A comparison of elastic constant C44 and lattice parameter a across crystals with the cubic perovskite structure

The following table lists 12 crystals with the cubic perovskite structure together with their elastic constant C44 and lattice parameter a, values that were obtained from PET-OMat-S calculations carried out in UPET.

| crystal | C44 (GPa) | a (Å) |
|---|---|---|
| CrPbO3 | 93.8 | 3.9049 |
| TaAgO3 | 55.0 | 3.9973 |
| SmAgO3 | 19.2 | 4.0536 |
| KNbH3 | 36.4 | 4.0565 |
| KNiF3 | 34.8 | 4.0681 |
| NbPbO3 | 41.4 | 4.1095 |
| RbCuF3 | 36.4 | 4.1389 |
| YTiS3 | 16.0 | 4.6712 |
| CsSnCl3 | 5.4 | 5.6354 |
| TlGeI3 | 6.8 | 5.9231 |
| CsPbBr3 | 4.3 | 6.0061 |
| CsPbI3 | 3.4 | 6.3952 |

The highest elastic constant C44 in the table is found for CrPbO3, namely 93.8 GPa, and the lowest for CsPbI3, namely 3.4 GPa. Looking across the table, the elastic constant C44 is mostly lower where the lattice parameter a is larger, even if this does not hold for every pair of crystals. An exception can be seen in NbPbO3 compared with SmAgO3, since NbPbO3 has a larger lattice parameter a (4.1095 Å as opposed to 4.0536 Å) but a higher elastic constant C44 (41.4 GPa as opposed to 19.2 GPa). Averaging the elastic constant C44 separately gives 52.4 GPa for the 4 crystals that contain oxygen and 17.9 GPa for the rest of the table.